**Crystals of two elements: minimum optical phonon frequency, volume per atom, maximum zone-centre phonon frequency without LO shift and density**

None of the values below were measured. The minimum optical phonon frequency, volume per atom, maximum zone-centre phonon frequency without LO shift and density of these 9 crystals of two elements were calculated with LDA in the unnamed code.

| crystal | structure | min. optical phonon at Γ (cm⁻¹) | volume per atom (Å³) | max. phonon at Γ, no LO shift (cm⁻¹) | density (g/cm³) |
|---|---|---|---|---|---|
| CsK4 | C2/m | 20 | 69.927 | 75.96 | 1.374 |
| ZnSb2 | Pa-3 | 36 | 23.421 | 177.88 | 7.300 |
| SiGe3 | P3m1 | 52 | 21.427 | 402.41 | 4.766 |
| PdSb2 | Pa-3 | 64 | 22.006 | 202.85 | 8.802 |
| SnO2 | P3_121 | 104 | 14.852 | 750.95 | 5.617 |
| Hf2Ni | antifluorite | 154 | 18.588 | 192.45 | 12.378 |
| RuO2 | rutile | 180 | 10.037 | 741.95 | 7.339 |
| NiRu | P4/mmm | 190 | 11.632 | 249.43 | 11.404 |
| Ni3Cu | Cu3Au type | 214 | 10.212 | 306.67 | 9.741 |

Hf2Ni tops the list for density with 12.378 g/cm³, while CsK4 comes last with 1.374 g/cm³. Where the density is higher, the minimum optical phonon frequency is mostly higher too. The tendency has exceptions, among them Hf2Ni and Ni3Cu. Although the density of Hf2Ni is higher, at 12.378 g/cm³ against 9.741 g/cm³, its minimum optical phonon frequency is lower: 154 cm⁻¹ against 214 cm⁻¹. The 3 crystals that contain nickel have a mean density of 11.174 g/cm³, the others one of 5.866 g/cm³. With a density of 7.300 g/cm³ against 7.339 g/cm³, ZnSb2 and RuO2 are close in that respect. Their minimum optical phonon frequencies are not, at 36 cm⁻¹ and 180 cm⁻¹.